Crystals of space group Pm: formation energy, minimum direct gap and effective electron mass

None of the numbers in this table were measured. They are the formation energy, minimum direct gap and effective electron mass of 17 crystals of space group Pm, computed with PBE in Quantum ESPRESSO. The mean atomic mass was not computed in the calculations but derived from the formula.

\begin{tabular}{lrrrr}
\hline
crystal & formation energy (eV/atom) & mean atomic mass (u) & minimum direct gap (eV) & electron mass (mₑ) \\
\hline
Al8As7P & -0.504 & 48 & 1.463 & 0.321 \\
Mg2ZnCdO4 & -1.886 & 36 & 1.252 & 0.252 \\
Si2PbN4 & -0.123 & 46 & 0.805 & 0.371 \\
Ga3InN4 & -0.284 & 48 & 0.835 & 0.104 \\
Si2Ge3SnN8 & -0.263 & 36 & 2.100 & 0.299 \\
AlGa2TlP4 & -0.282 & 62 & 0.691 & 0.094 \\
Al4PN3 & -0.970 & 23 & 0.519 & 0.245 \\
La2YAlO6 & -3.265 & 49 & 3.460 & 0.546 \\
YScAl2N4 & -1.319 & 30 & 2.615 & 0.281 \\
ZrTi3O8 & -3.110 & 30 & 3.091 & 1.806 \\
Hg5PbS6 & -0.176 & 117 & 0.520 & 0.218 \\
ZrGe3O8 & -1.958 & 36 & 3.261 & 0.569 \\
AlIn5P6 & -0.289 & 66 & 0.744 & 0.067 \\
Lu2AlGaIn2N6 & -0.644 & 63 & 1.513 & 0.160 \\
LaYSc2O6 & -3.408 & 41 & 3.507 & 1.128 \\
Ga2In4AsP5 & -0.277 & 69 & 0.313 & 0.037 \\
Li2H2SO & -1.068 & 11 & 3.516 & 0.529 \\
\hline
\end{tabular}

The effective electron mass ranges from 0.037 mₑ for Ga2In4AsP5 up to 1.806 mₑ for ZrTi3O8. There is a general tendency in the table for a larger effective electron mass to go along with a larger minimum direct gap. The tendency does not hold everywhere. Compared with Lu2AlGaIn2N6, Si2PbN4 has a larger effective electron mass (0.371 mₑ against 0.160 mₑ) but a smaller minimum direct gap (0.805 eV against 1.513 eV). A further exception appears with ZrTi3O8 and Li2H2SO. The effective electron mass of ZrTi3O8 is larger, at 1.806 mₑ compared with 0.529 mₑ for Li2H2SO, but its minimum direct gap, 3.091 eV, is smaller than that of Li2H2SO, which is 3.516 eV. The 6 crystals that contain oxygen have a mean effective electron mass of 0.805 mₑ, while the rest average 0.200 mₑ.